This table collects calculated substitution energy and maximum gap near the Fermi level for 6 point defects in crystals that contain phosphorus, obtained with r2SCAN as implemented in VASP 6.6.1.

```
crystal     crystal structure                      defect  substitution energy (eV)  max. gap near the Fermi level (eV)
Cu2AgPS4               Pmn2_1  Se-doped, cell of 32 atoms                     0.377                                1.44
ZnSiP2                  I-42d  Ge-doped, cell of 32 atoms                     0.483                                1.57
CdP2                   Pna2_1  Al-doped, cell of 24 atoms                     0.506                                1.39
ZnSnP2                  I-42d  Br-doped, cell of 32 atoms                     1.308                                0.42
AlGa5As4P2               Pmm2  Si-doped, cell of 24 atoms                     1.678                                1.04
Al4InAs2P3               Imm2  Ge-doped, cell of 30 atoms                     2.318                                1.22
```

The maximum gap near the Fermi level ranges from 0.42 eV for Br-doped ZnSnP2 to 1.57 eV for Ge-doped ZnSiP2. Where the maximum gap near the Fermi level is larger, the substitution energy is in most cases lower. Compared with Br-doped ZnSnP2, Ge-doped Al4InAs2P3 has the larger maximum gap near the Fermi level (1.22 eV against 0.42 eV), but its substitution energy, 2.318 eV, is higher than the 1.308 eV of Br-doped ZnSnP2. The defects are neutral, and their energies are for atoms exchanged with the pure elements.